Below, 15 films with (11-20) faces are listed together with their density of states near the Fermi level and work function. All values were obtained from calculations with optB88-vdW in CP2K. The structures used had been relaxed beforehand with PBE.

| crystal | crystal structure | film | DOS within 0.2 eV of the Fermi level (states/eV per atom) | work function (eV) |
|---|---|---|---|---|
| W3PC2(11-20) | – | 9 Å, P at the surface | 0.54 | 5.27 |
| Si2GeC(11-20) | P3m1 | 5.2 Å | 0.49 | 5.17 |
| WC(11-20) | – | 9 Å, C at the surface | 0.50 | 4.90 |
| MoSiC2(11-20) | P6_3mc | 4.7 Å | 0.40 | 4.82 |
| MoP(11-20) | WC type | 8.1 Å | 0.97 | 4.80 |
| Si3GeSnC3(11-20) | P3m1 | 8.4 Å | 0.23 | 4.69 |
| NbSiC2(11-20) | P3m1 | 8.0 Å | 0.34 | 4.53 |
| Ga2SbP(11-20) | R-3m | 7.4 Å | 0.41 | 4.45 |
| WMoC(11-20) | R3m | 4.5 Å | 1.00 | 4.28 |
| InAg(11-20) | P3m1 | 4.9 Å | 0.47 | 4.27 |
| TaNbCN(11-20) | R3m | 9.5 Å | 0.47 | 4.24 |
| ZrNbN2(11-20) | P-6m2 | 9.2 Å | 0.56 | 4.07 |
| TiS(11-20) | WC type | 9.8 Å | 0.72 | 3.97 |
| Hf2Ti2CN3(11-20) | R-3m | 6.3 Å | 0.49 | 3.73 |
| Ti2CN(11-20) | P-3m1 | 9.0 Å | 0.60 | 3.69 |

With 1.00 states/eV per atom, the density of states near the Fermi level of WMoC(11-20) is the highest in the table. That of Si3GeSnC3(11-20), 0.23 states/eV per atom, is the lowest. Within this set, the work function gives no clear indication of the density of states near the Fermi level. WMoC(11-20) and TaNbCN(11-20) have nearly the same work function (4.28 eV and 4.24 eV), but clearly different values of density of states near the Fermi level (1.00 states/eV per atom and 0.47 states/eV per atom). The 3 crystals that contain molybdenum have a mean density of states near the Fermi level of 0.79 states/eV per atom, against 0.48 states/eV per atom for the remaining ones.